Minimum direct gaps for crystals that contain copper

For 12 crystals that contain copper, the minimum direct gaps were calculated in FLEUR with PBEsol. The results are tabulated here. All structures had been relaxed with PBE prior to the calculations. The column of mean atomic mass comes from the chemical formula alone.

```
crystal     structure  minimum direct gap (eV)  mean atomic mass (u)
LiCuBrCl          R3m                    1.266                  46.5
LaCuTeO        P4/nmm                    1.166                  86.5
SrCuBiSe3        Cmcm                    1.124                  99.5
AlInCu2O4        P2/m                    0.979                  41.6
ScCuTe2          P3m1                    0.720                  90.9
KZrCuS3          Cmcm                    0.583                  48.3
Cu2O            Pn-3m                    0.424                  47.7
CuBr         wurtzite                    0.333                  71.7
Li3CuB4C4        P2/m                    0.294                  14.6
Cu3AgBr4        P-43m                    0.278                  77.3
Rb3K3Cu2O2      P-4m2                    0.237                  53.3
GaCuSeS            Cc                    0.226                  61.1
```

GaCuSeS sits at the bottom in minimum direct gap with 0.226 eV. LiCuBrCl sits at the top with 1.266 eV. No trend links the mean atomic mass to the minimum direct gap among the listed crystals.